# Table of Debye temperature, longitudinal speed of sound and Young's modulus for crystals that contain gallium

We look at 14 crystals that contain gallium. The table gives their Debye temperature, longitudinal speed of sound and Young's modulus. The values were calculated in SIESTA 5.4.2 with vdW-DF-cx.

```
crystal,structure,elastic Debye temperature (K),longitudinal speed of sound (km/s),Young's modulus (GPa)
GaTlSb2,P-4m2,170,3.11,45.29
GaAgTe2,P-4m2,183,3.71,46.70
NaGa2TlTe4,I422,188,3.09,48.17
AgGaS2,P-4m2,232,4.45,47.46
Sc2GaInSe6,R3,240,4.36,59.62
AlGa2Sb3,I-4m2,259,4.26,73.53
GaAs,zinc blende,323,4.83,99.64
Sc2GaInS6,R3,329,5.66,73.56
ScGa3,Cu3Au type,338,4.72,108.56
AlGa2As3,I-4m2,340,5.12,99.84
VGa,P4/mmm,400,5.72,159.52
GaN,wurtzite,614,7.40,266.23
GaAlN2,P3m1,721,8.50,276.72
Sc2AlGaN4,P4/mmm,859,9.27,377.97
```

Sc2AlGaN4 has the highest Young's modulus in the table, 377.97 GPa. The lowest Young's modulus belongs to GaTlSb2, with 45.29 GPa. There is a trend. A higher Debye temperature tends to go with a higher Young's modulus.

AgGaS2 has a higher Debye temperature than NaGa2TlTe4 (232 K against 188 K). Yet its Young's modulus is lower: 47.46 GPa against 48.17 GPa. Split the table in two. The 3 crystals that contain nitrogen have a mean Young's modulus of 306.97 GPa. The rest have 78.35 GPa.